Computed maximum gap near the Fermi level and maximum atomic spin moment in point defects in crystals that contain oxygen

Using CP2K 2026.2 with PBE+D4, I calculated the maximum gap near the Fermi level and maximum atomic spin moment of 10 point defects in crystals that contain oxygen, as listed below. The crystal structures had been relaxed with PBEsol before these calculations.

\begin{tabular}{lrrrr}
\hline
crystal & crystal structure & defect & max. gap near the Fermi level (eV) & max. spin moment of an atom (μB) \\
\hline
Al3InO6 & R3 & Al vacancy (site 3 of 3), cell of 39 atoms & 3.6 & 0.402 \\
Si2CO6 & C2 & 12.5\% Sb & 3.6 & 0.423 \\
SiO2 & C222\_1 & Al-doped, cell of 36 atoms & 6.0 & 0.185 \\
AlGaIn2O6 & R3 & In vacancy (site 1 of 2), cell of 39 atoms & 2.1 & 0.540 \\
RbTlO & P4/nmm & N-doped, cell of 24 atoms & 0.6 & 0.796 \\
Al2O3 & R-3 & P-doped, cell of 40 atoms & 2.6 & 0.750 \\
MgSiO3 & C2/m & 25\% Sb & 1.3 & 0.888 \\
Rb3As5O9 & P31m & Rb vacancy, cell of 33 atoms & 3.1 & 0.120 \\
LiAlO2 & R-3m & H interstitial, cell of 29 atoms & 2.8 & 0.850 \\
LiAsO3 & R-3 & N-doped, cell of 40 atoms & 1.7 & 0.887 \\
\hline
\end{tabular}

In terms of maximum gap near the Fermi level, Al-doped SiO2 was at the top with 6.0 eV and N-doped RbTlO at the bottom with 0.6 eV. The maximum gap near the Fermi level and the maximum atomic spin moment tended to move in opposite directions: where the maximum gap near the Fermi level was larger, the maximum atomic spin moment was mostly smaller. This did not hold for the H interstitial in LiAlO2 compared with the In vacancy in AlGaIn2O6. With a larger maximum gap near the Fermi level of 2.8 eV against 2.1 eV, the H interstitial in LiAlO2 still had a larger maximum atomic spin moment, 0.850 μB against 0.540 μB.